**Results for crystals of space group R3 that contain oxygen: band gaps**

The band gaps of 6 crystals of space group R3 that contain oxygen were computed in Quantum ESPRESSO 7.5 at the PBEsol level and are listed here. The geometries used here were relaxed with LDA in an earlier step. The mean atomic mass is not a calculated result but follows from the formula. Measured band gaps are usually larger than those from PBEsol.

```json
[
  {"crystal": "HfTiPt2O6", "mean atomic mass (u)": 71, "band gap (eV)": 0.000},
  {"crystal": "HfTiNi2O6", "mean atomic mass (u)": 44, "band gap (eV)": 0.308},
  {"crystal": "Ga3InO6", "mean atomic mass (u)": 42, "band gap (eV)": 2.377},
  {"crystal": "Li2TaVO6", "mean atomic mass (u)": 34, "band gap (eV)": 2.417},
  {"crystal": "Li2TaSbO6", "mean atomic mass (u)": 41, "band gap (eV)": 3.293},
  {"crystal": "ScAl2InO6", "mean atomic mass (u)": 31, "band gap (eV)": 3.573}
]
```

Of all entries, ScAl2InO6 reaches the largest band gap (3.573 eV) and HfTiPt2O6 the smallest (0.000 eV). Where the mean atomic mass is higher, the band gap is usually smaller. The tendency fails for Li2TaSbO6 and Li2TaVO6. Although Li2TaSbO6 has the higher mean atomic mass, 41 u against 34 u, its band gap of 3.293 eV is larger than the 2.417 eV of Li2TaVO6.